For 12 crystals of space group R3m I calculated the minimum direct gaps with PBEsol in PySCF 2.15.1. The results are in the table that follows. Before these calculations, all structures had been relaxed with PBE. The mean atomic mass in the table is not a calculated result. It follows directly from the chemical formula.

| crystal | minimum direct gap (eV) | mean atomic mass (u) |
|---|---|---|
| KBrO3 | 3.73 | 33.4 |
| CsNbO3 | 3.66 | 54.8 |
| KNbO3 | 3.30 | 36.0 |
| RbTaO3 | 3.15 | 62.9 |
| BaTiO3 | 3.01 | 46.6 |
| Zn2SeS | 1.14 | 60.4 |
| CdZnS2 | 1.08 | 60.5 |
| GeTe | 0.73 | 100.1 |
| AlIn3AsP3 | 0.66 | 67.4 |
| Cd2SeS | 0.45 | 84.0 |
| Al2SbAs | 0.34 | 62.7 |
| AlInAs2 | 0.30 | 72.9 |

Of all entries, KBrO3 shows the largest minimum direct gap (3.73 eV), while AlInAs2 shows the smallest minimum direct gap (0.30 eV). I see a tendency for the minimum direct gap to run against the mean atomic mass: where the mean atomic mass is higher, the minimum direct gap is mostly smaller. Not every crystal fits. Compared with Al2SbAs, GeTe has a higher mean atomic mass (100.1 u versus 62.7 u) but a larger minimum direct gap (0.73 eV versus 0.34 eV). RbTaO3 and Zn2SeS are a second exception: RbTaO3 has the higher mean atomic mass (62.9 u against 60.4 u), yet its minimum direct gap of 3.15 eV is larger than the 1.14 eV of Zn2SeS. The 5 crystals that contain oxygen have a mean minimum direct gap of 3.37 eV. For the others the mean is 0.67 eV.